The table below lists the density, Young's modulus and bulk modulus of 7 crystals that contain phosphorus, as I calculated them with PET-OMat-S in UPET.

```
crystal     structure  density (g/cm³)  Young's modulus (GPa)  bulk modulus (GPa)
TaCr2WP4         Amm2             8.90                    282                 198
InP         NiAs type             5.59                     43                  71
Ga8SbAs2P5        R3m             4.51                    101                  64
Ga4SbAs2P          Cm             4.92                     91                  57
In3Sb2P          Imm2             5.21                     57                  43
Na6BiP          P-3m1             2.81                     25                  19
K4CuP2           R-3m             1.97                     22                  17
```

The Young's modulus ranges from 22 GPa for K4CuP2 to 282 GPa for TaCr2WP4. I find that a higher Young's modulus usually goes with a higher bulk modulus here. One deviation concerns Ga4SbAs2P and InP: with 91 GPa against 43 GPa, Ga4SbAs2P has the higher Young's modulus, yet its bulk modulus, 57 GPa, is lower than the 71 GPa of InP.